Listed here are 10 films that contain phosphorus with their electron affinity, surface energy and band gap, as calculated with PBE in Quantum ESPRESSO.

```
crystal,crystal structure,film,electron affinity (eV),surface energy (J/m²),band gap (eV)
LiZnP(110),half-Heusler,18.3 Å,2.9,0.6,1.201
AlGa4P5(100),I-4,17.4 Å,3.4,1.1,1.193
Al3GaAs3P(11-20),R3m,4.0 Å,3.7,0.6,1.913
Al3AsP2(100),Pmn2_1,3.9 Å,3.7,0.7,2.163
Ga4SbAs2P(010),Cm,4.1 Å,3.7,0.4,1.432
YInP2(11-20),R-3m,8.0 Å,3.9,0.8,0.352
Al5As2P3(100),Imm2,7.9 Å,4.2,0.8,1.352
Al4GaP5(11-20),R3m,7.8 Å,4.3,0.9,1.387
ZnSiAsP(11-20),R3m,3.9 Å,4.4,0.4,0.492
In5As2P3(11-20),R3m,6.4 Å,4.4,0.6,0.661
```

A mean surface energy of 0.6 J/m² for the 6 crystals that contain arsenic stands against a mean of 0.9 J/m² for all others. The electron affinity does not follow the surface energy in any clear way here.